Here we look at 8 crystals that contain silicon. Their density and mean nearest-neighbour distance were calculated in Quantum ESPRESSO 7.5 with PBEsol, and the table below shows the results. Only the mean atomic mass stands apart here, as it is obtained from the formula and not from the calculations.

| crystal | density (g/cm³) | mean atomic mass (u) | mean nearest-neighbour distance (Å) |
|---|---|---|---|
| Ti2TaSiC2 (P3m1) | 7.561 | 54.8 | 2.21 |
| PtRuSiGe (Pmc2_1) | 11.296 | 99.2 | 2.43 |
| SiGe4Pb3 (P3m1) | 6.803 | 117.5 | 2.57 |
| Ta6SiSn (Pm-3) | 14.796 | 154.1 | 2.62 |
| SiC (I2_12_12_1) | 3.072 | 20.0 | 1.78 |
| SiSn3 (P-4m2) | 5.215 | 96.1 | 2.67 |
| SiS2 (Pa-3) | 3.325 | 30.7 | 2.33 |
| HfSiC2 (Pmc2_1) | 7.654 | 57.6 | 1.94 |

The mean nearest-neighbour distance ranges from 1.78 Å for SiC up to 2.67 Å for SiSn3. As a rule, though not without exceptions, the crystals whose mean atomic mass is higher are also those whose mean nearest-neighbour distance is larger.

Not every pair follows the trend. Compare SiGe4Pb3 and SiSn3: the mean atomic mass is 117.5 u for SiGe4Pb3 and 96.1 u for SiSn3, while the mean nearest-neighbour distance is 2.57 Å and 2.67 Å, so here the mean nearest-neighbour distance is smaller for the crystal whose mean atomic mass is higher. Likewise, the mean nearest-neighbour distance of HfSiC2, 1.94 Å, is smaller than that of SiS2, 2.33 Å, even though the mean atomic mass of HfSiC2 is higher (57.6 u versus 30.7 u).